### Density and mean nearest-neighbour distance of crystals that contain tellurium

Listed below are 13 crystals that contain tellurium together with their density and mean nearest-neighbour distance. The values come from PET-OMAD-S calculations performed in UPET. Unlike the other columns, the mean atomic mass is obtained from the formula rather than from the calculations.

| crystal | density (g/cm³) | mean atomic mass (u) | mean nearest-neighbour distance (Å) |
|---|---|---|---|
| KY3TeSeS3 (P-6) | 2.86 | 67.6 | 2.65 |
| Ba2CuTe3 (P-6) | 4.20 | 120.2 | 2.78 |
| Zn8TeSe3S4 (Pm) | 4.93 | 63.5 | 2.36 |
| RbSrLaTeO6 (F-43m) | 5.52 | 53.6 | 2.23 |
| Be2Cd2HgTe5 (R3m) | 6.13 | 108.1 | 2.61 |
| ZrTe2 (CdI2 type) | 6.71 | 115.5 | 2.88 |
| Ge2BiSbTe5 (Cm) | 6.73 | 123.8 | 2.86 |
| BiSbTe2S (Cm) | 6.87 | 123.6 | 2.89 |
| LaPbTe2 (P4/mmm) | 7.50 | 150.3 | 3.21 |
| Bi4Te3Se3 (Pm) | 7.84 | 145.6 | 2.87 |
| Hg4Te3S (P-43m) | 7.85 | 152.2 | 2.67 |
| Bi2Te3 (C2/c) | 8.12 | 160.2 | 3.00 |
| TlMo3Te3 (P6_3/m) | 8.26 | 125.0 | 2.84 |

A larger mean nearest-neighbour distance usually goes with a higher mean atomic mass in this table. A case that does not fit is the comparison of ZrTe2 (mean nearest-neighbour distance 2.88 Å, mean atomic mass 115.5 u) with Hg4Te3S (mean nearest-neighbour distance 2.67 Å, mean atomic mass 152.2 u), where the larger mean nearest-neighbour distance is accompanied by a lower mean atomic mass.

For KY3TeSeS3 the mean nearest-neighbour distance is 2.65 Å and the mean atomic mass 67.6 u. For Hg4Te3S the values are 2.67 Å and 152.2 u, so only the mean atomic mass differs appreciably. The largest mean nearest-neighbour distance in the table belongs to LaPbTe2 (3.21 Å), and the smallest to RbSrLaTeO6 (2.23 Å).